Here are formation energy and mean nearest-neighbour distance for 13 crystals that contain lead. None of these are measured. They were calculated with PBE in GPAW.

| crystal | formation energy (eV/atom) | mean nearest-neighbour distance (Å) |
|---|---|---|
| Si3Pb3N8 (P-6) | 0.2034 | 1.8667 |
| PbSbAsO6 (P312) | −1.2988 | 1.9774 |
| BaTi2PbO6 (P4mm) | −2.6657 | 2.0480 |
| BaSn2PbO6 (Amm2) | −1.7574 | 2.1833 |
| TaGe2Pb2C (P3m1) | 0.7062 | 2.5077 |
| CoCuRePb (F-43m) | 0.7889 | 2.7099 |
| HgPbTeS (P3m1) | −0.1794 | 2.8047 |
| SiPb (I-4m2) | 0.5467 | 2.8904 |
| CdPb2S3 (P-3m1) | −0.5251 | 2.8976 |
| GePbTeS (Pmmn) | −0.2777 | 2.9100 |
| Li4In2SnPb (R-3m) | −0.2994 | 2.9557 |
| Sc2ZnPb (P4/mmm) | −0.3389 | 2.9930 |
| Cs2SnPbCl6 (P4/mmm) | −1.5287 | 3.0569 |

Mean nearest-neighbour distance does not tell us much about formation energy here. There is no clear pattern.